**Calculated band gaps of crystals of space group P3m1 that contain nitrogen**

Collected here are the band gaps of 12 crystals of space group P3m1 that contain nitrogen, as obtained from SCAN calculations in GPAW 26.7.0. Structural relaxation had already been done with r2SCAN, and the calculations use those structures. Unlike the other columns, the mean atomic mass is not calculated but follows directly from the formula.

| crystal | band gap (eV) | mean atomic mass (u) |
|---|---|---|
| Zr3Hf2TaN6 | 0.000 | 74.64 |
| InBSbN | 0.000 | 65.35 |
| ZrHfTiN3 | 0.000 | 59.93 |
| InBAsN | 0.000 | 53.64 |
| InSiCN | 1.853 | 42.23 |
| Ga2InBN4 | 1.238 | 40.14 |
| ScGa2BN4 | 2.508 | 31.41 |
| GaSiCN | 3.354 | 30.96 |
| GaBN2 | 3.853 | 27.14 |
| MgTiN2 | 1.892 | 25.05 |
| AlSiCN | 3.886 | 20.27 |
| AlB2N3 | 3.663 | 15.10 |

In most cases, a crystal with a higher mean atomic mass has a smaller band gap. Compared with MgTiN2, GaSiCN has the higher mean atomic mass (30.96 u against 25.05 u). Even so, its band gap is larger: 3.354 eV against 1.892 eV. The band gap decreases steadily through AlSiCN 3.886 eV, GaSiCN 3.354 eV, InSiCN 1.853 eV, where a single element descends its group.